Volume per atom and density of crystals that contain tantalum

The volume per atom and density given below for 8 crystals that contain tantalum come from calculations with PBE in SIESTA 5.4.2. The column of mean atomic masses is derived from the formulas, not from the calculations.

\begin{tabular}{lrrr}
\hline
crystal & mean atomic mass (u) & volume per atom (Å³) & density (g/cm³) \\
\hline
ZrTaCl6 (Fm-3m) & 60.6 & 29.46 & 3.416 \\
SrLi2TaNbSe7 (Cmmm) & 77.3 & 23.69 & 5.421 \\
TaPO4 (Cmmm) & 46.0 & 9.84 & 7.758 \\
TaNbCN (Pmm2) & 75.0 & 11.29 & 11.026 \\
TaGe (NiAs type) & 126.8 & 17.13 & 12.288 \\
Hf2Ta2NbCN4 (Cm) & 88.0 & 11.44 & 12.771 \\
HfTaC2 (R-3m) & 95.9 & 11.88 & 13.395 \\
TaW2N3 (R32) & 98.4 & 10.58 & 15.447 \\
\hline
\end{tabular}

TaW2N3 stands out with the highest density, 15.447 g/cm³, whereas the lowest value, 3.416 g/cm³, is found for ZrTaCl6. On the whole, crystals with a higher mean atomic mass also tend to have a higher density, although the trend is not without exceptions. A counterexample is TaGe, whose mean atomic mass (126.8 u) is higher than that of HfTaC2 (95.9 u) but whose density (12.288 g/cm³) is lower than the value for HfTaC2 (13.395 g/cm³). The lower density of TaGe compared with HfTaC2 comes from its larger volume per atom, 17.13 Å³ against 11.88 Å³. Since density is mean atomic mass over volume per atom, this more than makes up for the heavier atoms of TaGe. These calculations do not establish that all the crystals can be made, and some of them exist only on paper.